Crystals of three elements: elastic constant C11, maximum zone-centre phonon frequency without LO shift and minimum optical phonon frequency

This table holds the elastic constant C11, maximum zone-centre phonon frequency without LO shift and minimum optical phonon frequency of 14 crystals of three elements. The numbers come from PET-MAD-S 1.6+D3(BJ) calculations run in UPET.

```
crystal                C11 (GPa)  max. phonon at Γ, no LO shift (cm⁻¹)  min. optical phonon at Γ (cm⁻¹)
Si4SnC5 (R3m)             419.13                                 944.5                              103
WMoO4 (P-6m2)             485.22                                 786.2                               24
Al7GaP8 (R3m)             156.84                                 487.9                               47
AlGa4P5 (R3m)             157.94                                 463.5                               56
Al5Sb2P3 (R3m)            119.49                                 455.4                               43
Al2SbAs (R3m)             105.25                                 357.7                               60
GeBiTe3 (P-31m)            57.85                                 280.4                               29
CaIn2Se4 (I-4)             68.59                                 230.5                               72
AsTeI (P3m1)               58.65                                 215.1                               68
HfPtGe (half-Heusler)     212.77                                 194.7                              171
SbAsI6 (R3)                28.88                                 185.4                               43
YSbI6 (R3)                 25.34                                 174.7                               38
CdHg4Te5 (R3m)             58.67                                 151.1                               13
CsK2P (Heusler)            28.92                                 137.9                               83
```

WMoO4 has the highest elastic constant C11 in the table, with 485.22 GPa. YSbI6 has the lowest elastic constant C11, with 25.34 GPa. Compare the maximum zone-centre phonon frequency without LO shift and elastic constant C11 columns. Mostly, where the maximum zone-centre phonon frequency without LO shift is higher, the elastic constant C11 is higher too. The trend is not strict. For Al2SbAs the maximum zone-centre phonon frequency without LO shift is 357.7 cm⁻¹, for HfPtGe it is 194.7 cm⁻¹. So Al2SbAs has the higher maximum zone-centre phonon frequency without LO shift. But the elastic constant C11 of Al2SbAs (105.25 GPa) is lower than that of HfPtGe (212.77 GPa). 3 crystals in the table contain iodine. Their mean elastic constant C11 is 37.62 GPa. For the others, the mean is 170.06 GPa.